# Calculated density of states near the Fermi level and distance to the site's neighbours for point defects in crystals that contain selenium

Using VASP 6.6.1 with PBE, the density of states near the Fermi level and distance to the site's neighbours were calculated for 10 point defects in crystals that contain selenium. The table below shows what came out.

| crystal | crystal structure | defect | DOS within 0.4 eV of the Fermi level (states/eV per atom) | mean distance to neighbours (Å) |
|---|---|---|---|---|
| NbSbSe4 | – | 25% Pb, sheet | 0.258 | 3.026 |
| HfTaSe4 | – | 4.17% Bi, sheet | 0.353 | 2.994 |
| Cd2SeS | R-3m | 14.3% Cl | 0.077 | 2.949 |
| PtSe2 | – | 25% Bi, sheet | 0.211 | 2.850 |
| PtTeSe | P-3m1 | Nb-doped, cell of 24 atoms | 0.271 | 2.808 |
| Pd2Te2SeS | Pm | I-doped, cell of 24 atoms | 0.465 | 2.787 |
| YSe | rock salt | 6.25% P | 0.507 | 2.743 |
| TaPbSe2 | P-6m2 | 25% W | 0.268 | 2.574 |
| Cu3AsSe4 | I-42m | 8.33% Zn | 0.442 | 2.504 |
| PdSe2 | Pa-3 | Co-doped, cell of 24 atoms | 0.592 | 2.439 |

Of all the crystals in the table, Co-doped PdSe2 has the highest density of states near the Fermi level, at 0.592 states/eV per atom, and Cd2SeS with 14.3% Cl has the lowest density of states near the Fermi level, at 0.077 states/eV per atom. In this table, a larger distance to the site's neighbours mostly comes with a lower density of states near the Fermi level. We should read this as a tendency, since not every pair of crystals follows it. We can see an exception when we compare NbSbSe4 with 25% Pb with Cd2SeS with 14.3% Cl. NbSbSe4 with 25% Pb has the larger distance to the site's neighbours (3.026 Å against 2.949 Å), and yet its density of states near the Fermi level of 0.258 states/eV per atom is higher than the 0.077 states/eV per atom of Cd2SeS with 14.3% Cl.